## Debye temperature and Young's modulus in crystals that contain oxygen

Calculations with MACE-MPA-0, performed in MACE, provide the Debye temperature and Young's modulus of 6 crystals that contain oxygen, which are shown in the table.

```
crystal      structure  elastic Debye temperature (K)  Young's modulus (GPa)
Ga2CuO4         spinel                         441.00                    134
Zn2HgO3           R-3m                         281.00                     87
Al2GaInO6           Pm                         617.41                    227
La2ZrHfO7         Imma                         477.48                    217
SrMgO2            Pnma                         463.57                    121
AlGa3In4O12         R3                         505.06                    198
```

In general, the Debye temperature is higher where the Young's modulus is higher, with some exceptions. The comparison of Ga2CuO4 with SrMgO2 runs against this pattern. Although Ga2CuO4 has a higher Young's modulus (134 GPa versus 121 GPa), its Debye temperature of 441.00 K is lower than that of SrMgO2 (463.57 K). Among the crystals in the table, Al2GaInO6 has the highest Young's modulus, at 227 GPa, and Zn2HgO3 the lowest, at 87 GPa.